Calcium-doped crystals that contain oxygen: change in volume per atom, maximum atomic spin moment and distance to the site's neighbours

All values in this table were calculated with PBEsol, using VASP. It covers the change in volume per atom, maximum atomic spin moment and distance to the site's neighbours of 12 calcium-doped crystals that contain oxygen.

| crystal | crystal structure | defect | change in volume (%) | max. spin moment of an atom (μB) | mean distance to neighbours (Å) |
|---|---|---|---|---|---|
| Sc2AlGaO6 | R3 | Ca-doped, cell of 40 atoms | 0.8 | 0.1 | 2.3022 |
| K2NiO2 | I4/mmm | Ca-doped, −1% biaxial strain in the (001) plane, cell of 25 atoms | -1.9 | 1.1 | 2.3732 |
| LiNbO3 | R3c | Ca-doped, cell of 40 atoms | 3.2 | 0.5 | 2.2703 |
| RbYO2 | R-3m | Ca-doped, cell of 28 atoms | 0.4 | 0.1 | 2.3927 |
| Sr2NiTeO6 | I4/m | Ca-doped, cell of 30 atoms | -1.0 | 1.5 | 2.5983 |
| TaFePb2O6 | Fm-3m | Ca-doped, cell of 40 atoms | 2.4 | 3.8 | 2.1236 |
| ScIn3O6 | R3 | Ca-doped, cell of 40 atoms | 1.6 | 0.1 | 2.2978 |
| InGaZnO4 | R3m | Ca-doped, cell of 28 atoms | 1.0 | 0.1 | 2.3189 |
| ScAl3O6 | R3 | Ca-doped, cell of 40 atoms | 1.0 | 0.1 | 2.2694 |
| YAlO3 | R32 | Ca-doped, cell of 40 atoms | -0.2 | 0.1 | 2.3466 |
| Y2Ge2O7 | C2/m | Ca-doped, cell of 33 atoms | 1.0 | 0.2 | 2.3795 |
| Sr2TiReO6 | Fm-3m | Ca-doped, cell of 40 atoms | -0.4 | 0.9 | 2.7522 |

As a rule, where the distance to the site's neighbours was larger, the change in volume per atom was smaller. Against the tendency, Ca-doped RbYO2 shows a larger distance to the site's neighbours than Ca-doped K2NiO2 (2.3927 Å vs. 2.3732 Å), while its change in volume per atom is larger (0.4 % vs. -1.9 %). The largest distance to the site's neighbours in the table belonged to Ca-doped Sr2TiReO6, at 2.7522 Å, and the smallest to Ca-doped TaFePb2O6, at 2.1236 Å.